# Table of minimum direct gap, electron affinity and ionisation energy for films with (001) faces

The table lists the minimum direct gap, electron affinity and ionisation energy of 17 films with (001) faces, all calculated with HSE06@PBE in GPAW 26.7.0. The geometries are those obtained by relaxing each crystal with PBEsol.

| crystal | crystal structure | film | minimum direct gap (eV) | electron affinity (eV) | ionisation energy (eV) |
|---|---|---|---|---|---|
| BaLa2HfO6(001) | – | 9 Å, La at the surface | 4.39 | 0.87 | 5.1 |
| C(001) | Ia-3 | 4.5 Å, H-capped | 3.65 | 0.92 | 4.6 |
| BaSiN2(001) | Cmce | 11.3 Å | 3.19 | 0.98 | 4.1 |
| SrS(001) | rock salt | 14.9 Å | 3.50 | 1.76 | 5.3 |
| AgAsO2(001) | C2 | 12.6 Å | 3.74 | 2.58 | 6.1 |
| NbGaO4(001) | C2/m | 18.9 Å | 5.57 | 2.79 | 8.1 |
| LuNbO4(001) | P2/c | 10.4 Å | 5.44 | 3.08 | 8.5 |
| PbTe(001) | rock salt | 6.4 Å | 1.51 | 3.09 | 4.6 |
| NaZnF3(001) | Pnma | 8.1 Å | 6.12 | 3.13 | 9.2 |
| LiInO2(001) | I4_1/amd | 9.3 Å | 3.20 | 3.91 | 6.2 |
| ZnO(001) | rock salt | 17.1 Å | 3.76 | 3.96 | 6.5 |
| Ir2SbAsS2(001) | P2_1 | 5.9 Å | 0.99 | 4.38 | 5.4 |
| YGaO3(001) | C2/m | 18.1 Å | 3.25 | 4.65 | 7.9 |
| SiGeO4(001) | C2 | 6.3 Å | 4.75 | 4.77 | 9.5 |
| SnSO(001) | P2_13 | 8.6 Å | 1.59 | 5.10 | 6.7 |
| SnO2(001) | rutile | 6.4 Å | 2.44 | 5.91 | 8.4 |
| GeSnO4(001) | P2_1/c | 5.1 Å | 2.57 | 6.17 | 8.7 |

The highest ionisation energy belongs to SiGeO4(001) (9.5 eV), the lowest ionisation energy to BaSiN2(001) (4.1 eV). There is a tendency for the ionisation energy to be higher in crystals whose electron affinity is larger. The tendency does not hold for Ir2SbAsS2(001) and NbGaO4(001). The electron affinity of Ir2SbAsS2(001) is larger (4.38 eV against 2.79 eV), but its ionisation energy is lower (5.4 eV against 8.1 eV). Averaged over the 11 crystals that contain oxygen, the ionisation energy is 7.4 eV. For the remaining crystals it is 5.5 eV.